## Crystals that contain fluorine, calculated elastic constant C44 and refractive index

7 crystals that contain fluorine. Columns: elastic constant C44 and refractive index. Values calculated with PBE, run in Quantum ESPRESSO.

| crystal | C44 (GPa) | long-wavelength refractive index |
|---|---|---|
| MgSc4ZnN4F4 (F-43m) | 52.84 | 2.180 |
| LiScF4 (R-3m) | 31.27 | 1.574 |
| RbKCd2F6 (Fm-3m) | 15.38 | 1.535 |
| BaSrF4 (P4/mmm) | 24.33 | 1.511 |
| RbCaF3 (cubic perovskite) | 19.88 | 1.456 |
| Cs2GeF6 (Fm-3m) | 5.53 | 1.421 |
| KF (rock salt) | 13.54 | 1.400 |

Crystals with a higher elastic constant C44 mostly have a higher refractive index as well. Counterexample: elastic constant C44 of BaSrF4 is higher than that of RbKCd2F6 (24.33 GPa, 15.38 GPa), yet the refractive index of BaSrF4 is lower (1.511, 1.535). The highest elastic constant C44 belongs to MgSc4ZnN4F4 (52.84 GPa) and the lowest to Cs2GeF6 (5.53 GPa).